# Computed band gap and mean nearest-neighbour distance of selected crystals that contain oxygen

The table below gives the band gap and mean nearest-neighbour distance of 12 crystals that contain oxygen, all calculated with LDA in CP2K 2026.2. Measured band gaps are usually larger than those obtained with LDA.

```
crystal              band gap (eV)  mean nearest-neighbour distance (Å)
AlCuO2 (P4/mmm)                0.0                               1.9306
SiO2 (fluorite)                1.8                               1.9550
Al2CO (P-6m2)                  2.0                               1.9721
Ca2Ni2O5 (P4/mmm)              0.0                               1.9729
Mg3Zn2HgO6 (Cm)                0.7                               1.9745
ZrTiO4 (P-4m2)                 2.3                               1.9747
Al2CdSnO6 (P-6m2)              0.0                               1.9761
Y2ScAg3O6 (C2/m)               2.4                               2.0696
SnO2 (P6_3mc)                  1.4                               2.0807
Mg3ZnO4 (Pm-3m)                2.1                               2.1054
Cu2O (antifluorite)            0.0                               2.1761
Ca3GeO (Pm-3m)                 0.0                               2.5119
```

With a mean nearest-neighbour distance of 1.9550 Å, SiO2 nearly matches Ca2Ni2O5 (1.9729 Å). Its band gap of 1.8 eV, however, is clearly different from the 0.0 eV of Ca2Ni2O5. Sorting the crystals by mean nearest-neighbour distance leaves the band gap without any clear pattern.